Poisson's ratio, volume per atom and elastic constant C11 for a set of crystals that contain antimony

For 12 crystals that contain antimony, the Poisson's ratio, volume per atom and elastic constant C11 below were calculated with PET-OMat-S in UPET.

```
crystal       structure  Poisson's ratio  volume per atom (Å³)  C11 (GPa)
B5Sb3As2            R3m            0.173                  16.6      229.3
AlGa5Sb6             R3            0.243                  30.1       83.9
Ga4InSb4P           R3m            0.264                  29.4       79.5
MgCuSb     half-Heusler            0.271                  20.2      103.6
WMoSb2            P-6m2            0.283                  20.1      187.2
ScSb          rock salt            0.287                  25.6      144.8
LiBeSb           P4/nmm            0.293                  18.0       93.2
FePd6Sb          P4/mmm            0.349                  15.7      199.2
Ni6SbSe2           I4mm            0.349                  14.2      161.8
Al2SbAs          P4/mmm            0.357                  21.4       84.6
LiPd2Sb         Heusler            0.378                  16.2      113.0
CuRhSbAs           P3m1            0.415                  18.2      129.6
```

Crystals with a larger volume per atom mostly have a lower elastic constant C11. An exception: WMoSb2 has a larger volume per atom than LiPd2Sb (20.1 Å³ against 16.2 Å³), and still its elastic constant C11 of 187.2 GPa is higher than that of LiPd2Sb, 113.0 GPa. The tendency fails for ScSb and LiBeSb too. With 25.6 Å³ against 18.0 Å³, the volume per atom of ScSb is larger, yet its elastic constant C11, 144.8 GPa, is higher than the 93.2 GPa found for LiBeSb. A near-equal volume per atom (20.2 Å³ against 20.1 Å³) does not give MgCuSb and WMoSb2 a similar elastic constant C11. It is 103.6 GPa for MgCuSb and 187.2 GPa for WMoSb2. At 229.3 GPa, the elastic constant C11 of B5Sb3As2 is the highest. At 79.5 GPa, that of Ga4InSb4P is the lowest.